Table of band gap, birefringence, electronic permittivity and static permittivity for crystals that contain sodium

We calculate the band gap, birefringence, electronic permittivity and static permittivity of 8 crystals that contain sodium with PBE, using VASP, and collect the results in the table below.

```
crystal      structure  band gap (eV)  birefringence, extraordinary less ordinary index  electronic relative permittivity  static relative permittivity
NaNO3             R-3c           2.98                                           -0.2248                              2.21                          5.65
Na3LiBr3Cl         R3m           4.27                                           -0.0013                              2.35                          4.27
NaScF4            R-3m           6.10                                           -0.0026                              2.37                         16.49
NaCl         NiAs type           4.40                                            0.0191                              2.47                          6.96
Na2MoO4         spinel           4.34                                            0.0000                              2.86                          6.63
BaNa2MgN2O8        P-3           4.39                                           -0.0067                              2.95                         12.17
KNaLi2Se2         P4mm           2.14                                           -0.0314                              4.30                         11.59
NaYbS2            R-3m           2.38                                           -0.2983                              5.12                         13.55
```

The band gap ranges from 2.14 eV for KNaLi2Se2 up to 6.10 eV for NaScF4. As the band gap rises, the birefringence tends to rise too. NaScF4 and Na2MoO4 go against the tendency. The band gap of NaScF4 is larger (6.10 eV, compared with 4.34 eV), and still its birefringence is lower: -0.0026 compared with 0.0000.